Band gaps for a set of crystals of space group Imma: calculated values

Calculations with PBE in CP2K 2026.2 were carried out for 10 crystals of space group Imma. The table gives the resulting band gaps. Prior to these calculations, all structures were relaxed with PBEsol. The mean atomic mass is obtained from the composition and does not depend on the calculations.

| crystal | band gap (eV) | mean atomic mass (u) |
|---|---|---|
| SrZrO3 | 3.692 | 45 |
| BaZrO3 | 3.250 | 55 |
| HfSnO4 | 2.284 | 60 |
| Si2GeN4 | 1.912 | 26 |
| SnO2 | 1.749 | 50 |
| MgZnPt | 0.000 | 95 |
| ZrTaW | 0.000 | 152 |
| SrFePt | 0.000 | 113 |
| SiPb2N4 | 0.000 | 71 |
| ZnInPt | 0.000 | 125 |

As a rule, the crystals whose band gap is larger are those whose mean atomic mass is lower. The tendency is not without exceptions. The tendency does not hold for BaZrO3 and Si2GeN4: with 3.250 eV the band gap of BaZrO3 is larger than the 1.912 eV of Si2GeN4, while the mean atomic mass of BaZrO3, 55 u, is higher than that of Si2GeN4, 26 u. Calculations with PBE commonly underestimate band gaps relative to measurement.